# Table of Fermi velocity and density of states near the Fermi level for crystals of three elements

Below are 9 crystals of three elements. Their Fermi velocity and density of states near the Fermi level come from calculations with LDA in FLEUR MaX-R8.1. Before these calculations, the structures had been relaxed with a different method, PBEsol. The mean atomic mass is fixed by the formula. The calculations do not change it.

```
crystal  structure  mean Fermi velocity (×10⁵ m/s)  mean atomic mass (u)  DOS within 0.2 eV of the Fermi level (states/eV per atom)
FeCoNi        P3m1                            2.27                    58                                                      1.510
TaNbRu2     P4/mmm                            4.58                   119                                                      1.094
CoCuMo2     P4/mmm                            3.50                    79                                                      1.000
MnGaCo2    Heusler                            1.84                    61                                                      0.545
VMoC          P3m1                            4.68                    53                                                      0.476
Au2PdSn      P-6m2                            6.82                   155                                                      0.471
VMoN2        P-3m1                            4.98                    44                                                      0.468
TiMoN         P3m1                            4.97                    53                                                      0.401
AuPdSn2      P-3m1                            9.52                   135                                                      0.351
```

In most cases, a higher density of states near the Fermi level goes with a lower Fermi velocity. There may be exceptions. The trend does not hold for TaNbRu2 and MnGaCo2. TaNbRu2 has a density of states near the Fermi level of 1.094 states/eV per atom and MnGaCo2 one of 0.545 states/eV per atom. Still, the Fermi velocity of TaNbRu2 is higher: 4.58 ×10⁵ m/s against 1.84 ×10⁵ m/s.